Computed Debye temperature, density and minimum optical phonon frequency for crystals that contain germanium

With MACE-MPA-0 in MACE 0.3.16, the Debye temperature, density and minimum optical phonon frequency were calculated for 15 crystals that contain germanium, and the table collects the results.

| crystal | elastic Debye temperature (K) | density (g/cm³) | min. optical phonon at Γ (cm⁻¹) |
|---|---|---|---|
| Si2GeSnO8 (Imm2) | 758.45 | 5.416 | 70 |
| MgGeO3 (R32) | 673.96 | 4.804 | 198 |
| SiGeSn2O8 (C2/m) | 656.26 | 6.059 | 125 |
| Ti2WGe6 (C222) | 452.60 | 8.366 | 99 |
| ZrHfGe2O8 (C222) | 450.92 | 5.875 | 92 |
| Ir8Si7Ge (Cm) | 359.94 | 12.831 | 33 |
| Zr2Ni2SiGe3 (Pm) | 331.76 | 7.168 | 65 |
| VIrRuGe (P4mm) | 326.72 | 12.498 | 49 |
| Pd2PtRuGe4 (Pm) | 284.02 | 10.241 | 73 |
| CoNiSiGe (Pmmm) | 265.14 | 7.769 | -50 |
| HfGeN2O (Cc) | 258.67 | 5.724 | 77 |
| NiPd3Pt2Ge3 (Pm) | 241.49 | 12.108 | 55 |
| AlGe2Sn (Pmm2) | 227.56 | 5.674 | 37 |
| Ge2BiSb3Te8 (Pm) | 128.12 | 6.685 | 13 |
| Ge3Sn4Pb3 (Imm2) | 121.89 | 6.497 | 14 |

Crystals with a higher Debye temperature tend to have a higher minimum optical phonon frequency as well. An exception is Ir8Si7Ge: its Debye temperature is higher than that of HfGeN2O (359.94 K against 258.67 K), yet its minimum optical phonon frequency is lower (33 cm⁻¹ against 77 cm⁻¹). Si2GeSnO8 and Ti2WGe6 form another exception. Although the Debye temperature of Si2GeSnO8 is higher (758.45 K against 452.60 K), its minimum optical phonon frequency is lower (70 cm⁻¹ against 99 cm⁻¹). In the table, the highest Debye temperature belongs to Si2GeSnO8 (758.45 K) and the lowest Debye temperature to Ge3Sn4Pb3 (121.89 K). Imaginary phonon frequencies are listed in the table as negative values. Where they occur, the structure is not stable in the given form.